The table below lists the calculated change in volume per atom, substitution energy and distance to the site's neighbours of 8 iodine-doped crystals, obtained with PET-MAD-S 1.6 in UPET.

```
crystal     crystal structure                     defect  change in volume (%)  substitution energy (eV)  mean distance to neighbours (Å)
K3BaSe2Cl              P4/mmm  I-doped, cell of 28 atoms                  2.10                     1.074                            3.432
Pb3SeS2                I4/mmm  I-doped, cell of 30 atoms                  2.74                     0.513                            3.327
PbSe                rock salt  I-doped, cell of 32 atoms                  1.91                     0.541                            3.310
Se                      Pm-3m  I-doped, cell of 64 atoms                  1.79                     0.391                            3.074
Ga4SnSb2Te              I-42m  I-doped, cell of 32 atoms                  1.85                     0.751                            2.994
ZnCdTe2                   R3m  I-doped, cell of 28 atoms                  0.87                     0.157                            2.984
Ga7Te10                   R32  I-doped, cell of 34 atoms                  1.24                     0.096                            2.896
CuRh2Se4               spinel  I-doped, cell of 28 atoms                  2.10                     0.376                            2.685
```

Of all entries, I-doped K3BaSe2Cl shows the highest substitution energy, 1.074 eV, and I-doped Ga7Te10 the lowest, 0.096 eV. Broadly, crystals with a larger distance to the site's neighbours also tend to have a higher substitution energy. Still, there are departures from the trend, such as I-doped Pb3SeS2 and I-doped Ga4SnSb2Te. Here I-doped Pb3SeS2 has the larger distance to the site's neighbours, at 3.327 Å against 2.994 Å, while its substitution energy is lower, at 0.513 eV against 0.751 eV. The distance to the site's neighbours of I-doped Ga4SnSb2Te, 2.994 Å, is close to that of I-doped ZnCdTe2, 2.984 Å. Their substitution energy values, however, are clearly apart (0.751 eV for I-doped Ga4SnSb2Te and 0.157 eV for I-doped ZnCdTe2).

Each defect is treated as neutral, and its energy is for atoms exchanged with the pure elements.